The table below lists the gap between filled and empty levels and distance to the site's neighbours of 14 sulfur-doped crystals that contain oxygen, and every value in it was calculated with r2SCAN in the unnamed plane-wave code.

| crystal | crystal structure | defect | gap between filled and empty levels (eV) | mean distance to neighbours (Å) |
|---|---|---|---|---|
| Ba3SrTa2O9 | P6_3/m | S-doped, cell of 30 atoms | 3.39 | 2.6678 |
| Sr2Hf3O8 | C2/m | S-doped, cell of 26 atoms | 4.28 | 2.5130 |
| Ba2ZrO4 | I4/mmm | S-doped, cell of 35 atoms | 3.30 | 2.4738 |
| ZrO2 | Pca2_1 | S-doped, cell of 24 atoms | 3.39 | 2.4376 |
| NbInO4 | P2/c | S-doped, cell of 24 atoms | 2.94 | 2.3896 |
| Ba2LaRuO6 | P-1 | S-doped, cell of 40 atoms | 0.92 | 2.3100 |
| Mg2VO3 | Immm | S-doped, cell of 36 atoms | 2.03 | 2.3052 |
| Ca2Ga2O5 | Ima2 | S-doped, cell of 36 atoms | 2.48 | 2.2511 |
| BiSeO | I4/mmm | S-doped, cell of 30 atoms | 0.67 | 2.2259 |
| MgSiO3 | Pnma | S-doped, cell of 40 atoms | 5.08 | 2.1907 |
| ZnAg2SiO4 | Pc | S-doped, cell of 32 atoms | 0.67 | 2.1469 |
| BiVO4 | I4_1/amd | S-doped, cell of 36 atoms | 2.60 | 2.1137 |
| LuVO4 | I4_1/amd | S-doped, cell of 36 atoms | 2.51 | 2.0494 |
| KZn2BBr2O3 | R32 | S-doped, cell of 36 atoms | 3.97 | 1.8631 |

If we compare the distance to the site's neighbours with the gap between filled and empty levels, no clear pattern appears in these data.